Calculated band gap and effective electron mass of crystals of four elements

Below are 8 crystals of four elements with their band gap and effective electron mass, all computed with r2SCAN using the unnamed plane-wave code.

| crystal | structure | band gap (eV) | electron mass (mₑ) |
|---|---|---|---|
| MgCu2SiSe4 | I-42m | 1.239 | 0.2 |
| Ba2HfTiS6 | Fm-3m | 0.311 | 0.3 |
| CaMgCdO3 | C2/m | 2.204 | 0.4 |
| KTaBi2O6 | P4mm | 2.212 | 0.4 |
| MgInPO5 | P2_1/c | 3.537 | 0.5 |
| BaHfAl2O6 | P4/mmm | 2.542 | 0.6 |
| Ti2GeSnO8 | Pmmm | 1.889 | 0.6 |
| Li8Se3SO16 | P1 | 5.076 | 0.8 |

The largest effective electron mass belongs to Li8Se3SO16, at 0.8 mₑ, and the smallest effective electron mass to MgCu2SiSe4, at 0.2 mₑ. In this table, a larger band gap usually comes with a larger effective electron mass. An exception: KTaBi2O6 has a larger band gap than Ti2GeSnO8 (2.212 eV against 1.889 eV), yet its effective electron mass is smaller (0.4 mₑ against 0.6 mₑ). Mean effective electron mass: 0.4 mₑ for the 3 crystals that contain magnesium, 0.5 mₑ for the remaining ones. Whether each of these crystals can actually be made is not settled by such calculations, and some are purely hypothetical.